All values in this table were calculated with PBEsol, using the unnamed code. It covers the outward shift of the neighbours and density of states near the Fermi level of 8 point defects in crystals that contain cobalt.

```
crystal	crystal structure	defect	mean outward shift of neighbours (Å)	DOS within 0.4 eV of the Fermi level (states/eV per atom)
CoNi3Si4	Pm	Co-on-Si antisite (site 1 of 4), cell of 32 atoms	0.02	0.417
Al4CoIr2	R-3m	Ir-on-Al antisite (13-fold site), cell of 28 atoms	0.01	0.594
AlCo	CsCl type	Al vacancy, cell of 31 atoms	-0.01	0.411
FeCoB	Fmmm	B vacancy, cell of 35 atoms	-0.01	0.866
Al3CoRhRu	Amm2	Al vacancy (next to 6 Al, 2 Co, 2 Rh and 4 Ru), cell of 23 atoms	-0.02	0.602
Al6Co3NiRu2	Pmmm	Al vacancy (next to 6 Al, 4 Co, 2 Ni and 2 Ru), cell of 23 atoms	-0.03	0.643
Co3W	P6_3/mmc	W vacancy, cell of 23 atoms	-0.04	1.051
TiNbCo4	F-43m	Ti vacancy, cell of 23 atoms	-0.04	1.419
```

Of all entries, the Ti vacancy in TiNbCo4 had the highest density of states near the Fermi level (1.419 states/eV per atom) and the Al vacancy in AlCo the lowest (0.411 states/eV per atom). Crystals with a larger outward shift of the neighbours generally had a lower density of states near the Fermi level.

Against the tendency, the Ir-on-Al antisite in Al4CoIr2 shows a larger outward shift of the neighbours than the Al vacancy in AlCo (0.01 Å vs. −0.01 Å), while its density of states near the Fermi level is higher (0.594 states/eV per atom vs. 0.411 states/eV per atom). The mean density of states near the Fermi level was 0.562 states/eV per atom among the 4 crystals that contain aluminium and 0.938 states/eV per atom among the rest.